## Results: minimum direct gaps of crystals of space group R-3m

For 11 crystals of space group R-3m, we calculated the minimum direct gaps with mBJ in VASP, and the results are collected below. The crystal structures were relaxed beforehand with PBEsol. No calculation is needed for the mean atomic mass, which is fixed by the chemical formula.

| crystal | minimum direct gap (eV) | mean atomic mass (u) |
|---|---|---|
| KScO2 | 5.64 | 29.0 |
| Mg3ZnSi2O8 | 5.57 | 23.0 |
| RbLaO2 | 5.05 | 64.1 |
| Mg3ZnGe2O8 | 4.22 | 29.4 |
| NaInS2 | 3.37 | 50.5 |
| Zr3TiO8 | 3.31 | 37.5 |
| Mg3ZnSn2O8 | 2.83 | 36.0 |
| Sr2IN | 2.66 | 79.0 |
| Sc3InN4 | 2.54 | 38.2 |
| SrCd4S5 | 2.27 | 69.8 |
| Sr2AsI | 2.15 | 94.3 |

In this set, Sr2AsI has the smallest minimum direct gap, at 2.15 eV, and KScO2 the largest minimum direct gap, at 5.64 eV. On the whole, crystals with a higher mean atomic mass have a smaller minimum direct gap, though the trend is not strict.

One exception is RbLaO2 against Mg3ZnSn2O8: RbLaO2 has the higher mean atomic mass (64.1 u against 36.0 u), yet its minimum direct gap is larger, at 5.05 eV compared with 2.83 eV. The mean atomic mass of KScO2 and of Mg3ZnGe2O8 is nearly identical, at 29.0 u and 29.4 u, yet the minimum direct gap is 5.64 eV for KScO2 and 4.22 eV for Mg3ZnGe2O8.